### Results for films with (110) faces: ionisation energy and electron affinity

For 8 films with (110) faces we calculated ionisation energy and electron affinity with PBE, using VASP, and collected the results in the table.

```
crystal          crystal structure                     film  ionisation energy (eV)  electron affinity (eV)
YScN2(110)                  P4/mmm                   16.5 Å                   3.210                     3.1
TlAs(110)              zinc blende                   11.2 Å                   4.608                     4.6
NaC(110)                  I4_1/acd                    4.8 Å                   4.630                     0.9
AlSb(110)              zinc blende                    6.5 Å                   4.901                     4.8
SiC(110)               zinc blende         15.4 Å, H-capped                   5.059                     3.4
AlN(110)               zinc blende                    9.3 Å                   5.657                     3.1
ZnS(110)               zinc blende                    7.7 Å                   6.091                     3.7
SrCa2Cl2F4(110)                  –  10 Å, Cl at the surface                   8.516                     3.0
```

For the electron affinity, the two ends of the table are NaC(110) at 0.9 eV and AlSb(110) at 4.8 eV. We see no clear relation between the ionisation energy and the electron affinity here.